This log entry collects the maximum atomic spin moments of 6 crystals that contain cobalt, calculated at the revPBE level in SIESTA. Structures were relaxed beforehand with PBE. The mean atomic mass follows from the formula alone and is not an output of the runs.

| crystal | structure | max. spin moment of an atom (μB) | mean atomic mass (u) |
|---|---|---|---|
| MnCoPd2 | Cm | 3.9 | 82 |
| Fe3Co2Pd | Cmmm | 3.0 | 65 |
| La2MnCoO6 | Fm-3m | 2.8 | 49 |
| FeCo2Ni | R3m | 2.5 | 58 |
| CaCo4O8 | R-3m | 0.4 | 31 |
| Co3W | Cu3Au type | 0.0 | 90 |

Looking down the maximum atomic spin moment column, the values run from 0.0 μB for Co3W to 3.9 μB for MnCoPd2. No clear relation between maximum atomic spin moment and mean atomic mass shows up in this table.